# Computed volume per atom, band gap and lattice parameter b of crystals of space group Pmmm that contain nitrogen

For 6 crystals of space group Pmmm that contain nitrogen the volume per atom, band gap and lattice parameter b were computed with r2SCAN, using GPAW, and the results are listed below.

```json
[
  {"crystal": "YScAl2N4", "volume per atom (Å³)": 11.0, "band gap (eV)": 1.236, "b (Å)": 4.463},
  {"crystal": "Zr2CN", "volume per atom (Å³)": 12.6, "band gap (eV)": 0.000, "b (Å)": 4.645},
  {"crystal": "YAl3N4", "volume per atom (Å³)": 10.1, "band gap (eV)": 2.141, "b (Å)": 4.444},
  {"crystal": "Zr5TiN6", "volume per atom (Å³)": 11.6, "band gap (eV)": 0.000, "b (Å)": 4.537},
  {"crystal": "HfTi3C2N2", "volume per atom (Å³)": 10.5, "band gap (eV)": 0.000, "b (Å)": 4.348},
  {"crystal": "YSc5N6", "volume per atom (Å³)": 11.9, "band gap (eV)": 0.366, "b (Å)": 4.582}
]
```

Of all the entries, Zr2CN comes out with the largest lattice parameter b (4.645 Å) and HfTi3C2N2 with the smallest (4.348 Å). The volume per atom and the lattice parameter b broadly move together here. A larger volume per atom usually means a larger lattice parameter b, though not in every case. HfTi3C2N2 goes against this. Its volume per atom is larger than that of YAl3N4 (10.5 Å³ against 10.1 Å³), yet its lattice parameter b is smaller (4.348 Å against 4.444 Å).